Density of states near the Fermi level and Fermi velocity computed for crystals that contain tin

For 6 crystals that contain tin we compute the density of states near the Fermi level and Fermi velocity with MS2, using GPAW 26.7.0, and collect the results in the table below. The crystal structures used here come from an earlier relaxation with PBEsol. The formula of each crystal fixes its mean atomic mass, so this column is not a computed result.

```
crystal     structure  DOS within 0.2 eV of the Fermi level (states/eV per atom)  mean atomic mass (u)  mean Fermi velocity (×10⁵ m/s)
Si2Sn    antifluorite                                                      0.562                  58.3                           11.59
Si2Sn          P6/mmm                                                      0.554                  58.3                           10.85
GeSn        NiAs type                                                      0.488                  95.7                           10.63
SiGeSn2            Cm                                                      0.357                  84.5                            9.54
ZnAg2Sn       Heusler                                                      0.328                 100.0                           10.85
CuAg2Sn       Heusler                                                      0.214                  99.5                           12.27
```

Among these crystals, CuAg2Sn has the highest Fermi velocity, 12.27 ×10⁵ m/s, and SiGeSn2 the lowest, 9.54 ×10⁵ m/s. Knowing the density of states near the Fermi level of a crystal in this table tells little about its Fermi velocity.